Crystals of space group Cmcm: formation energy, net spin moment per atom and band gap on the k-point mesh

What follows is a table of 6 crystals of space group Cmcm. The formation energy, net spin moment per atom and band gap on the k-point mesh in it were calculated at the PBE+U level with VASP 6.6.1. A gap below 0.1 eV counts as zero.

```
crystal      formation energy (eV/atom)  net moment per atom (μB)  gap on the k-point mesh (eV)
KZrCoF7                           −3.40                      0.30                          3.28
K2VF6                             −3.17                      0.11                          2.08
Ca4MnAuO6                         −2.46                      0.33                          0.49
CsGd2Ag3Te5                       −1.08                      0.00                          1.01
MnCuHgO4                          −0.96                      0.29                          0.00
GdNi5As3                          −0.53                      0.00                          0.00
```

On the whole, formation energy and band gap on the k-point mesh move in opposite directions here. Where the formation energy is higher, the band gap on the k-point mesh is usually smaller. For CsGd2Ag3Te5 and Ca4MnAuO6, the formation energy is −1.08 eV/atom and −2.46 eV/atom, and the band gap on the k-point mesh is 1.01 eV and 0.49 eV. Here the crystal with the higher formation energy has the larger band gap on the k-point mesh, against the tendency.